Volume per atom and density in crystals of space group I4/mmm

Here we compare volume per atom and density for 9 crystals of space group I4/mmm. The values come from calculations with PBE, run in the unnamed code. The calculations do not give the mean atomic mass. It follows directly from the formula.

| crystal | volume per atom (Å³) | mean atomic mass (u) | density (g/cm³) |
|---|---|---|---|
| Al3C | 13.5 | 23.2 | 2.9 |
| Mg | 22.8 | 24.3 | 1.8 |
| Si4F | 18.6 | 26.3 | 2.3 |
| ScAl3 | 17.8 | 31.5 | 2.9 |
| SrSn2O3 | 18.2 | 62.2 | 5.7 |
| Al3Os | 14.5 | 67.8 | 7.8 |
| Sr3Be | 39.3 | 68.0 | 2.9 |
| Sr2Cl | 37.8 | 70.2 | 3.1 |
| ZnAu2 | 16.8 | 153.1 | 15.2 |

Of all the crystals here, ZnAu2 has the highest density. Its value is 15.2 g/cm³. The lowest density is that of Mg, 1.8 g/cm³. There is a tendency here. Crystals with a higher mean atomic mass mostly show a higher density too.

Take Si4F and Al3C. Si4F has the higher mean atomic mass, 26.3 u against 23.2 u. But its density is lower, 2.3 g/cm³ against 2.9 g/cm³. The volume per atom of Si4F is 18.6 Å³. For Al3C it is 13.5 Å³. This difference is the reason Si4F is less dense, even with its heavier atoms. Density is mean atomic mass divided by volume per atom.